## Calculated lattice parameter c, Young's modulus and elastic constant C12 for crystals of the WC type

Calculated lattice parameter c, Young's modulus and elastic constant C12 for 6 crystals of the WC type are tabulated here. Method: SevenNet-0, program: SevenNet 0.13.0.

```
crystal  c (Å)  Young's modulus (GPa)  C12 (GPa)
CoW       4.16                  184.2      352.1
NbN       2.91                  394.1      210.8
CoCu      4.23                  129.8      132.0
FePd      4.27                  122.2       82.2
MoN       2.85                  278.8      278.6
MoP       3.19                  190.0      174.1
```

- As a rule, though not without exceptions, a crystal with a higher Young's modulus has a smaller lattice parameter c.
- Not every pair follows this. For NbN the Young's modulus is 394.1 GPa, for MoN it is 278.8 GPa, yet the lattice parameter c of NbN, at 2.91 Å, is larger than the 2.85 Å of MoN.
- The Young's modulus ranges from 122.2 GPa for FePd to 394.1 GPa for NbN.